### Computed longitudinal speed of sound, elastic constant C12, minimum direct gap and Young's modulus of crystals that contain gallium

Below are longitudinal speed of sound, elastic constant C12, minimum direct gap and Young's modulus of 14 crystals that contain gallium. They come from PBEsol calculations run in the unnamed plane-wave code.

```
crystal            longitudinal speed of sound (km/s)  C12 (GPa)  minimum direct gap (eV)  Young's modulus (GPa)
GaInF6 (R-3)                                     3.77        -14                    4.527                  65.25
Na2AlGaS4 (I-4)                                  4.51         29                    3.048                  30.98
Ga2InP3 (I-4m2)                                  5.56         30                    1.140                 110.92
GaInP2 (P-4m2)                                   5.33         31                    0.902                 102.59
Ga3CuP2S2 (P-4m2)                                5.79         36                    0.683                 112.50
GaInAsP (R3m)                                    4.72         41                    0.309                  88.79
Sc2GaN3 (P4/mmm)                                 8.84         74                    0.153                 361.14
ScGaCu2O4 (P-3m1)                                6.43         81                    1.542                 139.43
AlGa3InN5 (R3m)                                  7.11        109                    0.770                 229.78
AlGaInN3 (P6_3mc)                                7.02        113                    0.914                 214.11
ScGaN2 (P3m1)                                    7.21        117                    2.273                 162.61
Sc4GaN5 (R-3m)                                   8.95        125                    1.274                 332.41
Sc2AlGaO6 (P-6m2)                                8.60        153                    3.368                 245.42
ScGaO3 (R-3)                                     7.81        174                    4.404                 216.82
```

The Young's modulus ranges from 30.98 GPa for Na2AlGaS4 to 361.14 GPa for Sc2GaN3. Sorting by the longitudinal speed of sound roughly sorts the crystals by the Young's modulus as well, in the same direction. The tendency does not hold for Na2AlGaS4 and GaInF6. Na2AlGaS4 has a higher longitudinal speed of sound (4.51 km/s vs. 3.77 km/s). Its Young's modulus is nonetheless lower (30.98 GPa vs. 65.25 GPa).